# Electron affinity, ionisation energy and band gap of films that contain aluminium

In the table that follows, each of 10 films that contain aluminium is listed with its electron affinity, ionisation energy and band gap, as calculated in CP2K 2026.2 with PBE+D3. We start from structures that had already been relaxed with PBEsol.

```
crystal           crystal structure    film  electron affinity (eV)  ionisation energy (eV)  band gap (eV)
Al2O3(100)                     C2/m  11.5 Å                   2.717                     7.1            4.4
Al5GaN6(10-10)                 P31m  14.1 Å                   2.900                     5.9            3.0
GaAlN2(010)                      Cm   6.3 Å                   3.504                     5.9            2.4
AlInO3(11-20)                   R3c   7.7 Å                   4.888                     6.7            1.8
InAlN2(11-20)                  P3m1   8.3 Å                   4.244                     5.3            1.1
Al2AsP(11-20)                   R3m  13.8 Å                   4.503                     5.4            0.9
Al2PN(11-20)                    R3m   5.2 Å                   4.377                     5.2            0.8
AlGaAsN(11-20)                  R3m   5.4 Å                   4.680                     5.0            0.3
Al5As2P3(100)                  Imm2   5.9 Å                   5.291                     5.6            0.3
AlInCu2O4(11-20)              P-3m1   7.7 Å                   4.185                     4.4            0.2
```

The ionisation energy ranges from 4.4 eV for AlInCu2O4(11-20) up to 7.1 eV for Al2O3(100). The ionisation energy and the band gap tend to rise together: where the ionisation energy is higher, the band gap is usually larger too. One exception is Al5As2P3(100) compared with InAlN2(11-20). Its ionisation energy of 5.6 eV exceeds the 5.3 eV of InAlN2(11-20), while its band gap of 0.3 eV is smaller than the 1.1 eV of InAlN2(11-20).